The table below lists density, volume per atom, formation energy and Fermi velocity for 6 crystals that contain zinc. All values were calculated at the PBEsol level with VASP.

<table>
<tr><th>crystal</th><th>structure</th><th>density (g/cm³)</th><th>volume per atom (Å³)</th><th>formation energy (eV/atom)</th><th>mean Fermi velocity (×10⁵ m/s)</th></tr>
<tr><td>Ac2ZnGe</td><td>Heusler</td><td>8.726</td><td>28.2</td><td>−0.424</td><td>3.8</td></tr>
<tr><td>Sc2ZnPb</td><td>P4/mmm</td><td>7.306</td><td>20.6</td><td>−0.370</td><td>3.2</td></tr>
<tr><td>Zr2ZnPd</td><td>Heusler</td><td>8.116</td><td>18.1</td><td>−0.375</td><td>2.8</td></tr>
<tr><td>MgTaZnRe</td><td>F-43m</td><td>12.093</td><td>15.7</td><td>0.137</td><td>5.6</td></tr>
<tr><td>LiZn2Ir</td><td>Heusler</td><td>10.353</td><td>13.2</td><td>−0.316</td><td>9.0</td></tr>
<tr><td>ZnN</td><td>zinc blende</td><td>5.714</td><td>11.5</td><td>0.512</td><td>4.6</td></tr>
</table>

- There is a tendency for the formation energy to be lower in crystals whose volume per atom is larger, with some exceptions.
- Sc2ZnPb and Zr2ZnPd do not follow this tendency. Sc2ZnPb has the larger volume per atom (20.6 Å³ against 18.1 Å³), but its formation energy (−0.370 eV/atom) is higher than that of Zr2ZnPd (−0.375 eV/atom).
- The highest formation energy in the table belongs to ZnN (0.512 eV/atom), the lowest to Ac2ZnGe (−0.424 eV/atom).